# Surface energy and minimum direct gap for a set of films with (100) faces

For 6 films with (100) faces, surface energy and minimum direct gap were computed at the r2SCAN level using GPAW and are summarized in the table.

| crystal | crystal structure | film | surface energy (J/m²) | minimum direct gap (eV) |
|---|---|---|---|---|
| ZrHfO4(100) | Cmmm | 6.8 Å | 0.940 | 4.583 |
| HfO2(100) | C2/m | 12.6 Å | 1.859 | 4.221 |
| HfTiO4(100) | Pmma | 7.8 Å | 0.931 | 3.249 |
| Al2GaSb2As(100) | Imm2 | 4.3 Å | 0.525 | 1.948 |
| Ga2Te5(100) | I4/m | 7.9 Å | 0.179 | 1.545 |
| In2AsN(100) | Pmn2_1 | 5.8 Å | 0.618 | 1.008 |

Among the listed crystals, surface energy is highest for HfO2(100) (1.859 J/m²) and lowest for Ga2Te5(100) (0.179 J/m²). The data show a general trend of minimum direct gap rising with surface energy. HfO2(100) deviates from this trend: its surface energy (1.859 J/m²) exceeds that of ZrHfO4(100) (0.940 J/m²), yet its minimum direct gap (4.221 eV) is smaller than that of ZrHfO4(100) (4.583 eV). The surface energy averages 1.243 J/m² over the 3 entries that contain oxygen and 0.441 J/m² over all other entries.